# Mean nearest-neighbour distance and net spin moment per atom across a set of crystals of three elements

This table collects calculated values for 7 crystals of three elements. The properties shown are mean nearest-neighbour distance and net spin moment per atom, and every value comes from r2SCAN+rVV10 calculations in the unnamed plane-wave code.

```
crystal  structure  mean nearest-neighbour distance (Å)  net moment per atom (μB)
ZrVF6        Fm-3m                               2.0175                      0.00
MgVO3         Cmcm                               1.8207                      0.20
TiCoCl6         R3                               2.3570                      0.38
Be3CoO4      I-42m                               1.6906                      0.38
MnGa2S4      P-3m1                               2.2807                      0.71
Fe2CoNi       Imm2                               2.4079                      2.00
SrEu3O4      Pm-3m                               2.5261                      2.62
```

Among these crystals, the mean nearest-neighbour distance is largest for SrEu3O4, where it reaches 2.5261 Å. It is smallest for Be3CoO4, at 1.6906 Å. The net spin moment per atom and the mean nearest-neighbour distance tend to go together here. In most cases, a crystal whose net spin moment per atom is larger also has a mean nearest-neighbour distance that is larger, although there can be exceptions. One exception is given by Be3CoO4 and ZrVF6, with values of net spin moment per atom of 0.38 μB and 0.00 μB and values of mean nearest-neighbour distance of 1.6906 Å and 2.0175 Å. Here the crystal with the larger net spin moment per atom, Be3CoO4, has the smaller mean nearest-neighbour distance.